Density of states near the Fermi level and Fermi velocity for a set of crystals of space group P-3m1

For this exercise we computed the density of states near the Fermi level and Fermi velocity of 13 crystals of space group P-3m1 with PBE, using GPAW 26.7.0, and collected the results in the following table.

```
crystal  DOS within 0.2 eV of the Fermi level (states/eV per atom)  mean Fermi velocity (×10⁵ m/s)
Ta2Nb                                                          1.3                            3.78
NaVS2                                                          1.1                            0.78
Ta2Mo                                                          1.0                            4.44
TiCrS2                                                         0.8                            2.99
VMoS2                                                          0.8                            4.34
NiPtTe2                                                        0.6                            5.14
NbMnBi2                                                        0.5                            2.76
V2C                                                            0.5                            2.11
HfMoP2                                                         0.4                            3.82
NbGaTe2                                                        0.4                            3.62
WMoC2                                                          0.3                            3.75
ScTaS2                                                         0.3                            3.17
CuAu2                                                          0.3                           11.31
```

A plot of the Fermi velocity against the density of states near the Fermi level would show the points scattered without a clear trend. Grouping the crystals gives the following means for the density of states near the Fermi level: 0.9 states/eV per atom for the 3 that contain tantalum, and 0.6 states/eV per atom for the remainder.